## Degree of spin polarisation near the Fermi level and net spin moment per atom of crystals that contain niobium

Below are the degree of spin polarisation near the Fermi level and net spin moment per atom of 10 crystals that contain niobium. None of these numbers are measured. They come from SCAN calculations done in VASP 6.6.1. All structures used here come from an earlier relaxation with PBE. The mean atomic mass is listed for reference. It is fixed by the formula rather than computed.

```
crystal             mean atomic mass (u)  degree of spin polarisation (%)  net moment per atom (μB)
ZrNbMn (Imma)                       79.7                                9                      0.30
NbNi3 (Cu3Au type)                  67.2                               68                      0.24
Ba2NbRuO6 (Fm-3m)                   56.5                              100                      0.10
Sr2NbRuO6 (I4/m)                    46.5                              100                      0.10
Nb2VCN2 (P-3m1)                     46.1                               51                      0.32
NbRuO4 (Cmmm)                       43.0                               67                      0.20
NbVC2 (P-6m2)                       42.0                               13                      0.29
Ca2NbRuO6 (I4/m)                    37.0                              100                      0.10
TiNbO4 (R-3m)                       34.1                              100                      0.17
TiNbO4 (P-4m2)                      34.1                               98                      0.17
```

Crystals with a higher degree of spin polarisation near the Fermi level tend to have a smaller net spin moment per atom, though this is a tendency rather than a strict rule. NbNi3 goes against this. Its degree of spin polarisation near the Fermi level is higher than that of NbRuO4 (68 % against 67 %), yet its net spin moment per atom is larger (0.24 μB against 0.20 μB).